**Crystals that contain silver: calculated shear modulus, formation energy and elastic constant C13**

The following table summarizes the shear modulus, formation energy and elastic constant C13 calculated for 14 crystals that contain silver, where every calculation used MACE-MPA-0 in MACE 0.3.16.

| crystal | structure | shear modulus (GPa) | formation energy (eV/atom) | C13 (GPa) |
|---|---|---|---|---|
| Na2AgSn | P6_3/mmc | 11.9 | -0.1642 | 14.92 |
| AlAgSiS4 | I-4 | 17.7 | -0.7084 | 35.83 |
| VBeAg2Se4 | I-4 | 15.2 | -0.4099 | 39.93 |
| In2Ni3Ag | P-6m2 | 40.8 | -0.0474 | 42.29 |
| Y2AgO4 | I4/mmm | 42.7 | -2.5887 | 49.62 |
| Al3Ag | P4/mmm | 21.1 | -0.0161 | 69.47 |
| ZnAg2SnO4 | P-3m1 | 18.4 | -0.8848 | 75.23 |
| Ta2Ag | CdI2 type | 36.5 | 0.3663 | 77.45 |
| Ga2Cu3Ag3 | P-6m2 | 27.8 | 0.0149 | 79.86 |
| ErCoAgB2 | I-4m2 | 27.4 | -0.1013 | 95.05 |
| InNi2Ag | P4/mmm | 42.7 | 0.0278 | 112.46 |
| Ta2CuAgO6 | R32 | 74.1 | -2.1289 | 137.11 |
| Co3Ag | I4/mmm | 55.6 | 0.3579 | 137.72 |
| TiCo2Ag | P4/mmm | 75.3 | 0.0263 | 161.21 |

The elastic constant C13 ranges from 14.92 GPa for Na2AgSn to 161.21 GPa for TiCo2Ag. A higher elastic constant C13 is mostly found in crystals whose shear modulus is also higher. This trend does not hold for every pair, however. Of Y2AgO4 and ErCoAgB2, Y2AgO4 has the higher shear modulus (42.7 GPa against 27.4 GPa), yet its elastic constant C13 (49.62 GPa) is lower than that of ErCoAgB2 (95.05 GPa). Another case of this kind is In2Ni3Ag, whose shear modulus of 40.8 GPa exceeds the 18.4 GPa of ZnAg2SnO4, yet whose elastic constant C13 of 42.29 GPa is lower than the corresponding 75.23 GPa. For the 3 crystals that contain cobalt, the mean elastic constant C13 amounts to 131.33 GPa, whereas the other crystals have a mean of 66.74 GPa.